Computed degree of spin polarisation near the Fermi level and density of states near the Fermi level for crystals that contain ruthenium

Using SCAN in VASP, we calculated the degree of spin polarisation near the Fermi level and density of states near the Fermi level of 10 crystals that contain ruthenium, and the results are listed below. Before these calculations, the crystal structures were relaxed with r2SCAN. For mean atomic mass, the formula is all that is needed, so this column is not a calculated property.

```
crystal	structure	degree of spin polarisation (%)	DOS within 0.2 eV of the Fermi level (states/eV per atom)	mean atomic mass (u)
KLaRu2O6	P4/mmm	92	0.2	48
NaLaRu2O6	P4/mmm	92	0.2	46
FeRuBi2O6	C2/m	90	0.3	67
Sc2FeRuO6	C2/m	82	0.2	34
Al2FeRuO6	C2/m	63	0.4	31
Hf2Ru3N5	I4/mmm	49	0.3	73
CoPt2RuSi4	Pm	22	0.2	83
SrRuO3	I4/mcm	16	0.6	47
CaRu2PbO6	I-42m	7	0.4	55
CoPdPtRu	Pmmm	6	0.8	115
```

The 3 crystals that contain iron have a mean degree of spin polarisation near the Fermi level of 78 %. The rest average 41 %. A higher degree of spin polarisation near the Fermi level mostly comes with a lower density of states near the Fermi level in this table, though not in every case. Counterexample: FeRuBi2O6, degree of spin polarisation near the Fermi level 90 %, density of states near the Fermi level 0.3 states/eV per atom, against CoPt2RuSi4, degree of spin polarisation near the Fermi level 22 %, density of states near the Fermi level 0.2 states/eV per atom. The degree of spin polarisation near the Fermi level is higher for FeRuBi2O6, the density of states near the Fermi level higher.